# Calculated density of states near the Fermi level and mean nearest-neighbour distance for films with (10-10) faces that contain nitrogen

For 6 films with (10-10) faces that contain nitrogen, the density of states near the Fermi level and mean nearest-neighbour distance were calculated with LDA. The calculations were done in SIESTA. The table shows the results.

```
crystal,crystal structure,film,DOS within 0.2 eV of the Fermi level (states/eV per atom),mean nearest-neighbour distance (Å)
VMoN2(10-10),P-3m1,4.9 Å,0.54,2.00
Ta2NbN3(10-10),–,"9 Å, N at the surface",0.51,2.03
Ta2NbCN2(10-10),–,"9 Å, C at the surface",0.40,2.04
TaN(10-10),NiAs type,7.6 Å,0.45,2.14
Ta2NbPN2(10-10),–,"9 Å, P at the surface",0.50,2.15
HfN(10-10),NiAs type,10.8 Å,0.36,2.19
```

The largest mean nearest-neighbour distance in the table belongs to HfN(10-10) (2.19 Å). The smallest mean nearest-neighbour distance belongs to VMoN2(10-10) (2.00 Å). Crystals with a larger mean nearest-neighbour distance tend to have a lower density of states near the Fermi level. This is a general trend and not a strict rule. Comparing Ta2NbPN2(10-10) and Ta2NbCN2(10-10) shows an exception. The mean nearest-neighbour distance is larger for Ta2NbPN2(10-10) (2.15 Å) than for Ta2NbCN2(10-10) (2.04 Å). The density of states near the Fermi level, however, is higher for Ta2NbPN2(10-10) (0.50 states/eV per atom) than for Ta2NbCN2(10-10) (0.40 states/eV per atom).